Overview of the density and lattice parameter a of crystals with the fluorite structure that contain silicon

The table below lists the density and lattice parameter a of 8 crystals with the fluorite structure that contain silicon, which I calculated with PET-OMAD-S in UPET 0.3.1. Note on the mean atomic mass: it follows from the formula and does not depend on the calculations.

```
crystal,density (g/cm³),a (Å),mean atomic mass (u)
SiO2,4.2,4.546,20.03
TiSi2,3.5,5.850,34.68
FeSi2,4.9,5.340,37.34
MoSi2,5.2,5.789,50.71
RuSi2,5.9,5.618,52.41
TaSi2,7.3,5.987,79.04
WSi2,8.1,5.827,80.00
SiPb2,8.6,6.982,147.49
```

In general, the lattice parameter a is larger where the mean atomic mass is higher, though not in every case. This does not hold for RuSi2 and TiSi2. Although the mean atomic mass of RuSi2 is higher (52.41 u compared with 34.68 u), its lattice parameter a of 5.618 Å is smaller than the 5.850 Å of TiSi2. SiPb2 has the largest lattice parameter a in the table, at 6.982 Å, while the smallest lattice parameter a, 4.546 Å, belongs to SiO2.